**Table of densities of states near the Fermi level for crystals that contain silicon**

For 19 crystals that contain silicon, the densities of states near the Fermi level given here were calculated with WC, using GPAW 26.7.0. The crystal structures had been relaxed with PBE before these calculations. The mean atomic mass is not a result of the calculations but follows directly from the formula.

```
crystal        structure  DOS within 0.2 eV of the Fermi level (states/eV per atom)  mean atomic mass (u)
Pd2PtIrSi4            Pm                                                       0.24                  89.1
Ni3PtSi4              Pm                                                       0.28                  60.4
ZrTi2MoSi4            Pm                                                       0.57                  49.4
NiSi               P2_13                                                       0.35                  43.4
TiSiGe              Fdd2                                                       0.37                  49.5
SiPb               I-4m2                                                       0.49                 117.6
LaSi                Pnma                                                       0.91                  83.5
Pt2SiGe           Pmc2_1                                                       0.25                 122.7
ZrCoSi2           Pmn2_1                                                       0.45                  51.6
NiIrSi      half-Heusler                                                       0.88                  93.0
Ti2NbVSi4           Pmm2                                                       0.62                  44.0
TaCoSi2Ge2           R3m                                                       0.37                  73.6
MoSiGe              I4mm                                                       0.14                  65.6
Si3GeC6               Cm                                                       0.16                  22.9
BaNi2SiGe           I4mm                                                       0.59                  71.1
PdPt2RuSi4            Pm                                                       0.28                  88.7
HfTa2Si6            C222                                                       0.22                  78.8
Si5Sn2Pb            Cmm2                                                       0.09                  73.1
CoPtSi2             P2_1                                                       0.40                  77.5
```

No clear connection between the mean atomic mass and the density of states near the Fermi level can be seen among these crystals. At 0.91 states/eV per atom, the density of states near the Fermi level of LaSi is the highest listed here. The lowest value, 0.09 states/eV per atom, is that of Si5Sn2Pb.